### Crystals that contain tin, calculated volume per atom and density

Calculated values of volume per atom and density for 13 crystals that contain tin follow. Method: PBE+D3(BJ). Program: GPAW 26.7.0. Mean atomic mass is derived from composition and is not a calculated result.

```
crystal	structure	volume per atom (Å³)	mean atomic mass (u)	density (g/cm³)
ZrSn2Te3Se3	P3m1	27.43	105.37	6.4
MgSnAs2	R3m	27.36	73.21	4.4
Sn4TeSe6S	Cm	25.72	92.36	6.0
VSn2Te3Se3	P3m1	25.55	100.90	6.6
MgSn3	P6_3/mmc	24.88	95.11	6.3
Sn4Se3S5	Pm	23.70	72.67	5.1
Sn2SeS3	Pm	23.20	68.76	4.9
TiSn2Se3S3	P3m1	22.55	68.71	5.1
HfSn4S10	C2/m	22.39	64.93	4.8
ZrSnS4	C2/m	22.28	56.36	4.2
TiPtSn2S8	P2/m	20.20	61.40	5.0
Pt2SnS6	P-3m1	19.10	77.91	6.8
MgSn5O6	Pm	18.03	59.49	5.5
```

The volume per atom mostly follows the mean atomic mass, being larger in crystals whose mean atomic mass is higher. Pt2SnS6 is an exception: its mean atomic mass is higher than that of TiSn2Se3S3 (77.91 u against 68.71 u), yet its volume per atom is smaller (19.10 Å³ against 22.55 Å³). Of the crystals, 3 contain tellurium. Their mean volume per atom is 26.23 Å³, against 22.37 Å³ for the rest.